Drude plasma energy, product of resistivity and mean free path and elastic constant C12 of crystals with the fcc structure

For each of 11 crystals with the fcc structure, the Drude plasma energy, product of resistivity and mean free path and elastic constant C12 were calculated using PBEsol as implemented in GPAW, and the results are collected in the following table.

| crystal | Drude plasma energy (eV) | resistivity × mean free path (×10⁻¹⁶ Ω m²) | C12 (GPa) |
|---|---|---|---|
| Ba | 2.915 | 20.169 | 8 |
| Ca | 4.164 | 11.907 | 16 |
| Y | 4.402 | 10.233 | 32 |
| Au | 8.891 | 8.438 | 164 |
| Ag | 9.207 | 8.333 | 108 |
| Pb | 9.548 | 7.921 | 44 |
| Hf | 6.534 | 5.969 | 91 |
| Ti | 6.028 | 5.268 | 104 |
| Ru | 10.701 | 3.461 | 248 |
| Pt | 8.810 | 3.455 | 252 |
| Rh | 10.122 | 3.237 | 206 |

The elastic constant C12 ranges from 8 GPa for Ba to 252 GPa for Pt. As a rule, though not in every case, the elastic constant C12 is lower for crystals whose product of resistivity and mean free path is larger. Au and Hf provide a counterexample. The product of resistivity and mean free path of Au is larger (8.438 ×10⁻¹⁶ Ω m² against 5.969 ×10⁻¹⁶ Ω m²), but the elastic constant C12 of Au is higher (164 GPa against 91 GPa).